### Exercise: formation energy and elastic constant C33 for a set of crystals of space group P3m1

Here 13 crystals of space group P3m1 are set out with their formation energy and elastic constant C33. None of these figures is measured: each was computed with PET-OMat-S in UPET.

| crystal | formation energy (eV/atom) | C33 (GPa) |
|---|---|---|
| TiNbV2N4 | −1.169 | 506 |
| Fe2Co7Pd | 0.067 | 264 |
| Zr3HfAl2C2 | −0.712 | 237 |
| Ta2NbVSi2 | 0.026 | 233 |
| CuAg2Ru | 0.275 | 201 |
| Al2GaP3 | −0.559 | 162 |
| Ga2InBAs4 | −0.013 | 152 |
| Al4As3P | −0.508 | 145 |
| NiPtGe | −0.283 | 136 |
| AlGa5As6 | −0.357 | 126 |
| ScAlP2 | −0.740 | 105 |
| MgCd2AsP | −0.203 | 84 |
| KNaNbSe2 | −0.647 | 40 |

The formation energy is highest for CuAg2Ru (0.275 eV/atom) and lowest for TiNbV2N4 (−1.169 eV/atom). The formation energy does not follow the elastic constant C33 in any obvious way here.